Scope: 8 crystals that contain zinc. Quantities: elastic constant C33, shear modulus, formation energy and band gap. Method: PBEsol, run in VASP.

| crystal | structure | C33 (GPa) | shear modulus (GPa) | formation energy (eV/atom) | band gap (eV) |
|---|---|---|---|---|---|
| ZnSe3C | R-3c | 62.64 | 18.87 | 0.2726 | 0.00 |
| Li2Zn | P6/mmm | 103.78 | 19.72 | -0.1146 | 0.00 |
| Zn3HgSe4 | P-4m2 | 83.39 | 24.15 | -0.5356 | 0.45 |
| CaZn2O3 | I-4m2 | 117.88 | 24.31 | -1.9053 | 1.42 |
| CsZnP | P-6m2 | 63.08 | 25.14 | -0.4117 | 0.77 |
| Zn4SeS3 | P3m1 | 140.13 | 32.71 | -0.7672 | 1.56 |
| MgZn4O5 | I-4m2 | 161.28 | 40.58 | -1.7252 | 0.99 |
| MgZnO2 | P-6m2 | 224.40 | 51.90 | -2.0993 | 1.16 |

Crystals with a higher elastic constant C33 mostly have a higher shear modulus as well. Li2Zn departs from the tendency relative to CsZnP: a higher elastic constant C33 (103.78 GPa against 63.08 GPa) with a lower shear modulus (19.72 GPa against 25.14 GPa).

MgZnO2 has the highest shear modulus in the table, 51.90 GPa, and ZnSe3C the lowest, 18.87 GPa. Mean shear modulus: 38.93 GPa for the 3 crystals that contain oxygen, 24.12 GPa for the rest.